### Data on crystals of space group P-6m2 that contain magnesium: bulk modulus, volume per atom and longitudinal speed of sound

The table lists the bulk modulus, volume per atom and longitudinal speed of sound of 9 crystals of space group P-6m2 that contain magnesium, calculated with PET-OMAD-S in UPET 0.3.1. The column of mean atomic mass is derived from the formula alone and involves no calculation.

```
crystal      bulk modulus (GPa)  volume per atom (Å³)  mean atomic mass (u)  longitudinal speed of sound (km/s)
Li7Mg                      14.9                  20.2                   9.1                               5.126
Mg7Zn                      38.7                  21.0                  29.4                               5.295
MgTiIn2N4                 153.4                  13.2                  44.7                               6.257
MgMoN2                    222.2                   9.9                  37.1                               7.509
Na8Mg3InPb4                20.4                  28.8                  75.0                               2.965
Mg2Cd3Ag3                  73.1                  18.4                  88.7                               3.877
Mg2AlGaAu4                103.0                  17.7                 116.6                               3.771
MgBe7                      94.1                   9.6                  10.9                              10.254
LiMg7                      33.2                  21.9                  22.1                               5.930
```

The longitudinal speed of sound is highest for MgBe7 (10.254 km/s) and lowest for Na8Mg3InPb4 (2.965 km/s). Across the table, the longitudinal speed of sound tends to be lower in crystals whose volume per atom is larger. The tendency does not hold for LiMg7 and Mg2AlGaAu4. Although the volume per atom of LiMg7, 21.9 Å³, is larger than that of Mg2AlGaAu4, 17.7 Å³, its longitudinal speed of sound of 5.930 km/s is higher than the 3.771 km/s of Mg2AlGaAu4. Mg7Zn compared with Mg2Cd3Ag3 gives a second exception. Its volume per atom is larger (21.0 Å³ against 18.4 Å³), and its longitudinal speed of sound is nevertheless higher (5.295 km/s against 3.877 km/s).